The table below lists the bulk modulus and volume per atom of 11 crystals of space group R3m, calculated with PBE in the unnamed code.

| crystal | bulk modulus (GPa) | volume per atom (Å³) |
|---|---|---|
| Sn4Se3S5 | 35.1 | 25.855 |
| MnCdTe2 | 37.1 | 34.027 |
| Al4In4Sb3AsP4 | 55.4 | 27.336 |
| In2CS | 63.4 | 21.553 |
| AlIn3As2P2 | 57.9 | 26.422 |
| Rb2PtBr3Cl3 | 9.9 | 32.355 |
| GaIn4P5 | 61.6 | 25.342 |
| Ga4SbAsP2 | 60.9 | 23.756 |
| SiSnC2 | 157.9 | 13.361 |
| B4P3N | 180.4 | 10.379 |
| K4ZnBiAs | 12.7 | 41.810 |

Looking down the columns, the crystals with the higher bulk modulus usually have the smaller volume per atom. Al4In4Sb3AsP4 and Sn4Se3S5 go against this. The bulk modulus of Al4In4Sb3AsP4 is higher (55.4 GPa against 35.1 GPa), but its volume per atom is larger than that of Sn4Se3S5 (27.336 Å³ against 25.855 Å³). The bulk modulus ranges from 9.9 GPa for Rb2PtBr3Cl3 to 180.4 GPa for B4P3N.